Reading a table of crystals of space group R-3m: maximum zone-centre phonon frequency without LO shift, elastic constant C11, elastic constant C33 and elastic constant C13

The maximum zone-centre phonon frequency without LO shift, elastic constant C11, elastic constant C33 and elastic constant C13 of 12 crystals of space group R-3m appear in the table that follows. They come from calculations with PBE, carried out in VASP.

| crystal | max. phonon at Γ, no LO shift (cm⁻¹) | C11 (GPa) | C33 (GPa) | C13 (GPa) |
|---|---|---|---|---|
| Ti2Si | 406.99 | 114 | 159.0 | 88 |
| InAgO2 | 569.85 | 157 | 277.8 | 74 |
| MgZnSe2 | 259.14 | 105 | 122.4 | 37 |
| Si5PbN8 | 856.49 | 510 | 460.1 | 86 |
| BaSrF4 | 292.08 | 90 | 95.1 | 42 |
| Hf2Si | 377.95 | 127 | 155.2 | 92 |
| Zr2Si | 369.72 | 118 | 141.3 | 78 |
| GaInN2 | 539.17 | 272 | 381.1 | 81 |
| PtSn3S8 | 325.42 | 74 | 97.2 | 19 |
| ScTlTe2 | 220.80 | 59 | 55.7 | 22 |
| NaSbF4 | 417.15 | 99 | 58.3 | 27 |
| CsK3Cl4 | 178.81 | 26 | 24.1 | 12 |

The maximum zone-centre phonon frequency without LO shift is highest for Si5PbN8 (856.49 cm⁻¹) and lowest for CsK3Cl4 (178.81 cm⁻¹). Crystals with a higher maximum zone-centre phonon frequency without LO shift tend, on the whole, to have a higher elastic constant C11 as well. Compare NaSbF4 with Zr2Si: NaSbF4 has the higher maximum zone-centre phonon frequency without LO shift, 417.15 cm⁻¹ as against 369.72 cm⁻¹, and yet its elastic constant C11 (99 GPa) is lower than that of Zr2Si (118 GPa). A further case runs against the trend. For PtSn3S8 the maximum zone-centre phonon frequency without LO shift is 325.42 cm⁻¹ and for MgZnSe2 it is 259.14 cm⁻¹, so PtSn3S8 has the higher maximum zone-centre phonon frequency without LO shift. Even so, the elastic constant C11 of PtSn3S8, 74 GPa, is lower than the 105 GPa of MgZnSe2. In Ti2Si 406.99 cm⁻¹, Zr2Si 369.72 cm⁻¹, Hf2Si 377.95 cm⁻¹ the maximum zone-centre phonon frequency without LO shift does not move in one direction all the way down the group.